### Table of formation energy, lattice parameter a and isotopically pure lattice thermal conductivity at 300 K for crystals with the half-Heusler structure

This table holds calculated formation energy, lattice parameter a and isotopically pure lattice thermal conductivity at 300 K for 10 crystals with the half-Heusler structure. The calculations used PET-OMat-S and were run in UPET. The mean atomic mass in the table is not a result of the calculations. It follows from the formula of each crystal.

```
crystal  formation energy (eV/atom)  mean atomic mass (u)  a (Å)  lattice thermal conductivity at 300 K, single isotopes (W/(m K))
NaAlSi                        0.077                    26   6.29                                                               6.9
TaCoSn                       -0.273                   120   5.96                                                              18.9
NbCoSn                       -0.314                    90   5.97                                                              16.9
TiNiGe                       -0.671                    60   5.66                                                              21.5
TiPtGe                       -0.874                   105   5.99                                                              22.2
ScNiSb                       -0.883                    75   6.10                                                              12.9
ScPdSb                       -1.015                    91   6.38                                                              12.5
LuPdSb                       -1.075                   134   6.52                                                               7.4
ScPtSb                       -1.148                   121   6.39                                                              11.2
YPtSb                        -1.215                   135   6.62                                                               4.4
```

Crystals with a higher isotopically pure lattice thermal conductivity at 300 K mostly have a smaller lattice parameter a. An exception to this is TiPtGe. Its isotopically pure lattice thermal conductivity at 300 K (22.2 W/(m K)) is higher than that of TaCoSn (18.9 W/(m K)), yet its lattice parameter a (5.99 Å) is larger than the 5.96 Å of TaCoSn.

I split the table into the 5 crystals that contain antimony and the others. The mean isotopically pure lattice thermal conductivity at 300 K is 9.7 W/(m K) in the first group and 17.3 W/(m K) in the second. Along ScNiSb 12.9 W/(m K), ScPdSb 12.5 W/(m K), ScPtSb 11.2 W/(m K), where one element moves down its group, the isotopically pure lattice thermal conductivity at 300 K falls step by step.